**On the mean nearest-neighbour distance, net spin moment per atom and formation energy of crystals of space group P2_1**

What follows is a table of 11 crystals of space group P2_1 together with their mean nearest-neighbour distance, net spin moment per atom and formation energy. The values are not measured but calculated, using PBE as implemented in the unnamed plane-wave code.

```
crystal,mean nearest-neighbour distance (Å),net moment per atom (μB),formation energy (eV/atom)
Mn2AlP,2.274,0.50,-0.4171
Al2CoIr,2.440,0.12,-0.6174
InCo2Sb,2.482,0.37,0.2378
MnFeGe2,2.389,0.78,-0.1037
CrAlFeSb,2.543,0.99,0.0925
CrCoSi2,2.305,0.15,-0.4051
Mn2AlSb,2.535,1.05,-0.0074
CoRuSiGe,2.364,0.24,-0.3715
MnCrAlSb,2.530,0.77,0.1031
Mn2AlAs,2.398,0.98,-0.2065
CrAlCuSb,2.571,0.43,0.1589
```

Among these crystals the mean nearest-neighbour distance is largest for CrAlCuSb, at 2.571 Å, and smallest for Mn2AlP, at 2.274 Å. Comparing the mean nearest-neighbour distance with the formation energy, one finds that the two mostly rise together, a larger mean nearest-neighbour distance going with a higher formation energy in most of the table. Compare Al2CoIr and CoRuSiGe. Although the mean nearest-neighbour distance of Al2CoIr is larger (2.440 Å against 2.364 Å), its formation energy (-0.6174 eV/atom) is lower than the -0.3715 eV/atom of CoRuSiGe. Where a single element is replaced by the next one down its group, the mean nearest-neighbour distance rises each time, as the series Mn2AlP 2.274 Å, Mn2AlAs 2.398 Å, Mn2AlSb 2.535 Å shows. The calculations leave open whether all of the crystals considered can be made, and a number of them exist only on paper.